For 13 crystals of space group Pmm2 that contain tin, the lattice parameter a, Young's modulus and density given here come from PET-OMAD-S calculations run in UPET 0.3.1. Values of mean atomic mass come from the chemical formula rather than from the calculations.

| crystal | a (Å) | mean atomic mass (u) | Young's modulus (GPa) | density (g/cm³) |
|---|---|---|---|---|
| Si5GeSn2 | 4.038 | 56.31 | 89.17 | 4.0 |
| Si5Sn3 | 4.080 | 62.07 | 75.44 | 4.1 |
| Si2SnC | 3.326 | 46.72 | 78.45 | 4.5 |
| Ge5Sn7 | 4.368 | 99.51 | 57.20 | 5.6 |
| SiSnPbC | 3.877 | 91.50 | 77.31 | 6.8 |
| GeSn2Pb5 | 4.666 | 168.26 | 30.87 | 7.5 |
| Lu2In3Sn3 | 4.499 | 131.32 | 45.83 | 9.1 |
| GaCu6Sn | 4.211 | 71.21 | 122.43 | 9.2 |
| Cu3Ag3SnSb | 4.442 | 94.34 | 82.90 | 9.6 |
| Cu3Ag3Sn2 | 4.458 | 93.96 | 94.11 | 9.7 |
| ZnAg6Sn | 4.674 | 103.91 | 73.76 | 10.1 |
| Ag2AuSn | 3.051 | 132.85 | 27.46 | 11.8 |
| Ag3Au3Sn2 | 3.044 | 143.99 | 39.45 | 12.7 |

- A higher Young's modulus generally goes with a lower mean atomic mass across these crystals.
- The tendency does not hold for GaCu6Sn and Si2SnC. With a higher Young's modulus (122.43 GPa against 78.45 GPa), GaCu6Sn still has a higher mean atomic mass (71.21 u against 46.72 u).
- The 3 crystals that contain copper have a mean Young's modulus of 99.81 GPa, the others one of 59.49 GPa.